Results for point defects in crystals that contain silicon: maximum atomic spin moment and maximum shift of a host atom

For 12 point defects in crystals that contain silicon, the maximum atomic spin moment and maximum shift of a host atom were calculated with PBEsol in GPAW. The values are collected in the following table.

| crystal | crystal structure | defect | max. spin moment of an atom (μB) | max. shift of a host atom (Å) |
|---|---|---|---|---|
| Mg2Si | antifluorite | Si-on-Mg antisite, cell of 24 atoms | 0.000 | 0.12 |
| CdMoSiO6 | P312 | Mo interstitial, cell of 28 atoms | 1.655 | 0.18 |
| Si | diamond | Si interstitial, cell of 33 atoms | 0.000 | 0.12 |
| Si3Ge3N8 | R3 | N interstitial, cell of 29 atoms | 0.168 | 0.71 |
| NaAlSi2O6 | C2/c | Al vacancy, cell of 39 atoms | 0.325 | 0.27 |
| Ba3SrSi8 | R32 | Si vacancy (site 1 of 2), cell of 23 atoms | 0.000 | 0.46 |
| Cs2SiAs2 | Ibam | As-on-Si antisite, cell of 30 atoms | 0.064 | 0.16 |
| Si3Ge5 | R3m | Si vacancy (site 2 of 3), cell of 31 atoms | 0.002 | 0.39 |
| Si3Ge7 | R3m | Ge vacancy (site 1 of 7), cell of 29 atoms | 0.011 | 2.15 |
| Si3N4 | P31c | N vacancy (site 1 of 4), cell of 27 atoms | 0.201 | 0.20 |
| Si3Ge | R3m | Ge vacancy, +1.5% biaxial strain in the (0001) plane, cell of 27 atoms | 0.000 | 0.26 |
| K3SiF7 | P4/mbm | F vacancy (3-fold site), cell of 43 atoms | 0.231 | 0.13 |

Knowing the maximum shift of a host atom of a crystal in this table gives no clear indication of its maximum atomic spin moment.